### Table of bulk modulus, elastic constant C11, mean nearest-neighbour distance and transverse speed of sound for crystals that contain calcium

For 12 crystals that contain calcium I calculated the bulk modulus, elastic constant C11, mean nearest-neighbour distance and transverse speed of sound with MACE-MPA-0 in MACE 0.3.16. The results are in the table that follows.

| crystal | structure | bulk modulus (GPa) | C11 (GPa) | mean nearest-neighbour distance (Å) | transverse speed of sound (km/s) |
|---|---|---|---|---|---|
| Ca2LiIn | Heusler | 25.17 | 40 | 3.362 | 2.506 |
| SrCa2BiP | P4/mmm | 29.64 | 62 | 2.931 | 1.361 |
| Ca6SiBiN2 | Fm-3m | 46.54 | 83 | 2.660 | 3.071 |
| Ca4Te3Se | Pm-3m | 38.23 | 84 | 3.151 | 2.544 |
| CaBi2O6 | P4_2/mnm | 95.28 | 121 | 2.177 | 2.518 |
| CaZn3O4 | I-42m | 108.38 | 133 | 2.041 | 2.499 |
| CaMgNb2P4 | P4/mmm | 90.39 | 204 | 2.607 | 3.526 |
| Ca2MgO3 | P-3m1 | 114.82 | 210 | 2.305 | 4.737 |
| CaRu2PbO6 | P4/mmm | 170.40 | 219 | 2.139 | 2.495 |
| BaCaNb2O6 | P4/mmm | 169.96 | 321 | 2.199 | 3.376 |
| CaHfO3 | cubic perovskite | 170.56 | 350 | 2.221 | 3.702 |
| SrCaNb2O6 | Fm-3m | 181.53 | 356 | 2.197 | 3.744 |

Crystals with a higher bulk modulus tend to have a higher elastic constant C11 as well, though not in every case. One exception is Ca6SiBiN2: its bulk modulus is higher than that of Ca4Te3Se (46.54 GPa against 38.23 GPa), yet its elastic constant C11 is lower (83 GPa against 84 GPa). Mean bulk modulus: 144.42 GPa for the 7 crystals that contain oxygen, 45.99 GPa for the others.